I ran PET-OMat-S calculations in UPET for 7 crystals of space group P4/mmm and collected their mean nearest-neighbour distance and formation energy in the table below.

| crystal | mean nearest-neighbour distance (Å) | formation energy (eV/atom) |
|---|---|---|
| AlPt | 2.6841 | -0.940 |
| TiAg2Au | 2.8463 | 0.003 |
| Mg2SeS | 2.6844 | -1.311 |
| CoPd3 | 2.6354 | 0.084 |
| GaAgRe2 | 2.6549 | 0.654 |
| CoAg | 2.6904 | 0.461 |
| RuSi2 | 2.3910 | -0.409 |

There is no consistent pattern linking formation energy to mean nearest-neighbour distance among these entries.